## Maximum zone-centre phonon frequency without LO shift, lattice parameter b, formation energy and lattice parameter c: values for crystals of space group P2/c

The table below gives the maximum zone-centre phonon frequency without LO shift, lattice parameter b, formation energy and lattice parameter c of 6 crystals of space group P2/c, all calculated with SevenNet-0+D3(BJ) in SevenNet.

<table>
<tr><th>crystal</th><th>max. phonon at Γ, no LO shift (cm⁻¹)</th><th>b (Å)</th><th>formation energy (eV/atom)</th><th>c (Å)</th></tr>
<tr><td>NbTlO4</td><td>755.4</td><td>5.8996</td><td>−1.83</td><td>5.27</td></tr>
<tr><td>NbBiO4</td><td>717.5</td><td>5.6908</td><td>−2.13</td><td>5.42</td></tr>
<tr><td>NbInO4</td><td>774.6</td><td>5.8614</td><td>−2.24</td><td>5.19</td></tr>
<tr><td>TaGaO4</td><td>795.8</td><td>5.6014</td><td>−2.51</td><td>5.00</td></tr>
<tr><td>MgNb2O6</td><td>898.1</td><td>5.8022</td><td>−2.62</td><td>5.11</td></tr>
<tr><td>LiLuF4</td><td>504.9</td><td>5.1947</td><td>−3.79</td><td>5.19</td></tr>
</table>

The maximum zone-centre phonon frequency without LO shift is highest for MgNb2O6 and lowest for LiLuF4, the two values being 898.1 cm⁻¹ and 504.9 cm⁻¹. As a rule, though not without exceptions, the crystals whose maximum zone-centre phonon frequency without LO shift is higher have the smaller lattice parameter c. The tendency does not hold for NbTlO4 and LiLuF4. With a maximum zone-centre phonon frequency without LO shift of 755.4 cm⁻¹, NbTlO4 exceeds LiLuF4 (504.9 cm⁻¹), while its lattice parameter c of 5.27 Å is larger than the 5.19 Å of LiLuF4.